The following Debye temperature and longitudinal speed of sound of 7 crystals that contain cobalt were calculated with UPET 0.3.1 at the PET-OMat-S level.

| crystal | elastic Debye temperature (K) | longitudinal speed of sound (km/s) |
|---|---|---|
| Al3Co8Si5 (P1) | 605.5 | 7.260 |
| FeCo2Ni (Pmm2) | 454.8 | 5.691 |
| Co4Rh (I4/m) | 428.0 | 5.134 |
| Mg4CoNiIr10B4 (P4/m) | 365.2 | 4.955 |
| Hf3Co3SiGe2 (P-6) | 361.6 | 5.008 |
| MnFeCo3Pt3 (P4mm) | 346.7 | 4.180 |
| Co3CuAg2Sn2 (Pmm2) | 251.7 | 4.035 |

Among these crystals, the highest Debye temperature belongs to Al3Co8Si5 and the lowest Debye temperature to Co3CuAg2Sn2. Where the longitudinal speed of sound is higher, the Debye temperature is mostly higher too. Compare Hf3Co3SiGe2 with Mg4CoNiIr10B4: the longitudinal speed of sound is 5.008 km/s against 4.955 km/s, while the Debye temperature is 361.6 K against 365.2 K, so the Debye temperature of Hf3Co3SiGe2 is lower despite its higher longitudinal speed of sound.